So far, 11 crystals that contain nitrogen have been calculated with r2SCAN in VASP, and their band gap and effective electron mass are listed in the table. The column of mean atomic masses follows from each formula and needs no calculation.

| crystal | structure | band gap (eV) | mean atomic mass (u) | electron mass (mₑ) |
|---|---|---|---|---|
| Si3Ge3N8 | Imm2 | 2.69 | 29.59 | 0.361 |
| Hf2CN4 | P-3m1 | 2.82 | 60.72 | 0.912 |
| Ca4GeN4 | P2_1/c | 1.83 | 32.11 | 0.377 |
| Al2InN3 | I-4m2 | 2.22 | 35.13 | 0.232 |
| Si3Ge3N8 | Cc | 4.01 | 29.59 | 0.382 |
| MgTiN2 | I-42d | 2.60 | 25.05 | 0.839 |
| LuScC3N6 | Cm | 2.31 | 30.91 | 0.937 |
| Y3GaIn2N6 | P4mm | 0.87 | 54.18 | 0.148 |
| YScIn2N4 | Pm | 1.61 | 52.44 | 0.263 |
| Sc5In3N8 | P3m1 | 1.25 | 42.58 | 0.222 |
| HfSn2N4 | P2_1/m | 1.29 | 67.42 | 0.313 |

Ranked by band gap, Si3Ge3N8 (Cc) stands at the top with 4.01 eV and Y3GaIn2N6 at the bottom with 0.87 eV. Where the effective electron mass is larger, the band gap is usually larger too. For LuScC3N6 and Si3Ge3N8 (Cc), things go the other way: LuScC3N6 leads in effective electron mass with 0.937 mₑ against 0.382 mₑ, but its band gap is smaller, at 2.31 eV compared with 4.01 eV. With almost equal effective electron masses, 0.377 mₑ for Ca4GeN4 and 0.382 mₑ for Si3Ge3N8 (Cc), the two still differ in band gap: 1.83 eV against 4.01 eV. Of the crystals listed, 4 contain indium. Their mean band gap is 1.49 eV, while the remaining ones average 2.51 eV.

These calculations leave open whether all the crystals can be made, and some are known only on paper.